The table below lists the formation energy, Young's modulus and bulk modulus of 8 crystals that contain sulfur, all calculated with MACE-MPA-0 in MACE 0.3.16.

| crystal | formation energy (eV/atom) | Young's modulus (GPa) | bulk modulus (GPa) |
|---|---|---|---|
| RuPbSO2 (P4/mmm) | -0.59 | 60.4 | 99.4 |
| SiGeS2O2 (Cmmm) | -0.98 | 143.7 | 92.5 |
| CaRhSO2 (P4/mmm) | -1.16 | 91.5 | 83.6 |
| Mn2ZnCdS4 (Pm) | -0.64 | 40.8 | 50.2 |
| MnAgAsS3 (Cc) | -0.27 | 30.8 | 35.6 |
| NaV2S4 (P2/m) | -0.98 | 48.8 | 35.3 |
| CdSnTeS (R3m) | -0.37 | 20.7 | 32.6 |
| In2SeS (P4/mmm) | -0.41 | 40.6 | 27.9 |

In most cases, a crystal with a higher Young's modulus showed a lower formation energy. Against this tendency, the formation energy of RuPbSO2 (-0.59 eV/atom) was higher than that of Mn2ZnCdS4 (-0.64 eV/atom), even though RuPbSO2 had the higher Young's modulus (60.4 GPa against 40.8 GPa). The 3 crystals that contain oxygen had a mean formation energy of -0.91 eV/atom. The others had a mean of -0.53 eV/atom. Of the crystals in the table, MnAgAsS3 had the highest formation energy (-0.27 eV/atom) and CaRhSO2 the lowest formation energy (-1.16 eV/atom).